## Mean nearest-neighbour distance and density of crystals of space group C2

For 9 crystals of space group C2, the mean nearest-neighbour distance and density were calculated with EAM in LAMMPS and are given in the table. The mean atomic mass is not a calculated result. It follows from the formula.

```
crystal     mean atomic mass (u)  mean nearest-neighbour distance (Å)  density (g/cm³)
AgAu2Pt3                   181.2                                2.787             19.3
CuPt                       129.3                                2.592             16.8
Ag3Au2Pt                   152.1                                2.817             15.6
W3Mo5                      128.9                                2.732             13.6
FeNi2Pd2Pt                  96.9                                2.611             12.4
Co4Ag                       68.7                                2.507              9.2
NiCu                        61.1                                2.506              9.0
CoNiCu                      60.4                                2.503              8.9
CoCu                        61.2                                2.511              8.9
```

The largest mean nearest-neighbour distance in the table belongs to Ag3Au2Pt (2.817 Å), the smallest to CoNiCu (2.503 Å). Where the mean atomic mass is higher, the mean nearest-neighbour distance is mostly larger too. AgAu2Pt3 goes against this: its mean atomic mass is higher than that of Ag3Au2Pt (181.2 u against 152.1 u), yet its mean nearest-neighbour distance is smaller (2.787 Å against 2.817 Å).